# Calculated formation energy, maximum atomic spin moment and volume per atom of crystals of space group P-1

For 10 crystals of space group P-1, the formation energy, maximum atomic spin moment and volume per atom given below were calculated at the PBE+U level using VASP. The mean atomic mass requires no calculation beyond the formula and is given for reference.

```
crystal     mean atomic mass (u)  formation energy (eV/atom)  max. spin moment of an atom (μB)  volume per atom (Å³)
CsRb2MnF6                  47.28                      -2.960                              3.83                 20.88
Cs2V2Al2O9                 37.71                      -2.769                              0.00                 19.37
Li6CoB4O10                 14.47                      -2.555                              2.74                  9.67
Mn4AlSiO8                  28.77                      -2.533                              4.63                 11.86
Gd2Br3N                    94.70                      -2.164                              6.86                 29.08
Mn3WO6                     44.46                      -2.144                              4.61                 12.52
NiAg3B3O7                  37.62                      -1.779                              1.80                 12.19
VMn3Hg2O8                  53.21                      -1.706                              4.57                 12.97
Cr4Cu3O8                   35.11                      -1.508                              3.60                 13.47
VTl2I6O18                  55.89                      -1.060                              1.02                 17.04
```

The formation energy and the mean atomic mass of these crystals do not appear to be related in any systematic way. The highest formation energy in the table belongs to VTl2I6O18 (-1.060 eV/atom). The lowest belongs to CsRb2MnF6 (-2.960 eV/atom).